Calculated values of densities of states near the Fermi level for a set of crystals that contain hafnium

We ran TPSS calculations in VASP for 9 crystals that contain hafnium, and the table shows the resulting densities of states near the Fermi level. Structure relaxation was done in an earlier step, using PBE. No calculation was needed for the mean atomic mass, because it is set by the formula of each crystal.

```
crystal             mean atomic mass (u)  DOS within 0.2 eV of the Fermi level (states/eV per atom)
Hf2Ni2Si3Ge (Pm)                      79                                                      0.466
HfTi2V2N5 (R3m)                       45                                                      0.583
HfNbSi2Ge2 (C2)                       79                                                      0.283
Zr4HfP3C2 (R-3m)                      66                                                      0.341
Sr2HfNbO6 (P4/mmm)                    54                                                      0.226
HfTiN (Cmmm)                          80                                                      0.455
HfTiN2 (P4/nmm)                       64                                                      0.400
Hf3TiN4 (Pm-3m)                       80                                                      0.378
Hf2TiN3 (I4/mmm)                      74                                                      0.335
```

Of all entries, Sr2HfNbO6 has the lowest density of states near the Fermi level and HfTi2V2N5 the highest, at 0.226 states/eV per atom and 0.583 states/eV per atom respectively. We see no clear connection between mean atomic mass and density of states near the Fermi level across these crystals. Although HfNbSi2Ge2 and HfTiN match closely in mean atomic mass, at 79 u and 80 u, they differ clearly in density of states near the Fermi level, at 0.283 states/eV per atom and 0.455 states/eV per atom. Not all of these crystals are necessarily makeable, and calculations like these cannot settle that. Some exist only on paper.